## Computed density of states near the Fermi level, outward shift of the neighbours and defect formation energy for a set of point defects in crystals that contain niobium

Listed below are the density of states near the Fermi level, outward shift of the neighbours and defect formation energy of 10 point defects in crystals that contain niobium, as calculated using PBEsol and the VASP code.

```
crystal    crystal structure                                                      defect  DOS within 0.4 eV of the Fermi level (states/eV per atom)  mean outward shift of neighbours (Å)  defect formation energy (eV)
BaSrNb2O6              Fm-3m                                Nb vacancy, cell of 29 atoms                                                       0.07                                  0.14                          3.36
HfTaNb2N4               P3m1           Ta-on-Nb antisite (site 1 of 2), cell of 32 atoms                                                       0.23                                 -0.01                          0.17
TaNbC2                  R-3m                                Ta vacancy, cell of 27 atoms                                                       0.29                                  0.04                          4.56
TaNb3N4                P-6m2                  N vacancy (next to 6 Nb), cell of 31 atoms                                                       0.34                                 -0.01                          3.25
Nb2MoSi6                C222  Si vacancy (next to 3 Mo, 2 Nb and 9 Si), cell of 35 atoms                                                       0.36                                 -0.05                          2.43
ZrTiNbN3                Imm2                                Ti vacancy, cell of 29 atoms                                                       0.38                                  0.10                          2.83
TaNbN                   P31m                                Nb vacancy, cell of 26 atoms                                                       0.38                                  0.04                          3.17
Nb2AlCu                 Pmmm                         Nb-on-Al antisite, cell of 32 atoms                                                       0.66                                  0.00                          1.13
NbAlCo2               P4/mmm                         Co-on-Nb antisite, cell of 32 atoms                                                       0.75                                 -0.09                          0.05
Nb6AlGa                 Pm-3                                Nb vacancy, cell of 31 atoms                                                       1.12                                  0.01                          2.13
```

Among the crystals considered, the Ta vacancy in TaNbC2 has the highest defect formation energy (4.56 eV) and the Co-on-Nb antisite in NbAlCo2 the lowest (0.05 eV). There is a tendency for the defect formation energy to increase along with the outward shift of the neighbours: crystals with a larger outward shift of the neighbours mostly have a higher defect formation energy. Not all crystals follow this pattern. The outward shift of the neighbours is larger for the Nb vacancy in Nb6AlGa (0.01 Å) than for the N vacancy in TaNb3N4 (-0.01 Å), whereas the defect formation energy of the Nb vacancy in Nb6AlGa (2.13 eV) is lower than that of the N vacancy in TaNb3N4 (3.25 eV). Those 3 crystals that contain aluminium show a mean defect formation energy of 1.10 eV, whereas the others show 2.82 eV.

Only neutral defects are treated, and their energies are referenced to the pure elements, with which atoms are exchanged.